Computed Poisson's ratio and density of crystals of three elements

We report the Poisson's ratio and density of 7 crystals of three elements. Each value was calculated with r2SCAN, as implemented in VASP.

\begin{tabular}{lrrr}
\hline
crystal & structure & Poisson's ratio & density (g/cm³) \\
\hline
Sc3AlC & Pm-3m & 0.167 & 3.148 \\
Si5Ge2Sn & Amm2 & 0.214 & 3.749 \\
Sc3GaN4 & C2/m & 0.237 & 4.902 \\
Pb3SeS2 & P-3m1 & 0.265 & 7.676 \\
SrCd2Sb2 & P-3m1 & 0.289 & 5.976 \\
V2CrFe & Heusler & 0.296 & 7.402 \\
AgBiO2 & R-3m & 0.410 & 7.870 \\
\hline
\end{tabular}

The highest density in the set belongs to AgBiO2, at 7.870 g/cm³, while Sc3AlC has the lowest density, at 3.148 g/cm³. A higher density is, in most cases, accompanied by a higher Poisson's ratio. Compared with SrCd2Sb2, Pb3SeS2 has a higher density (7.676 g/cm³ against 5.976 g/cm³) but a lower Poisson's ratio (0.265 against 0.289), contrary to the trend.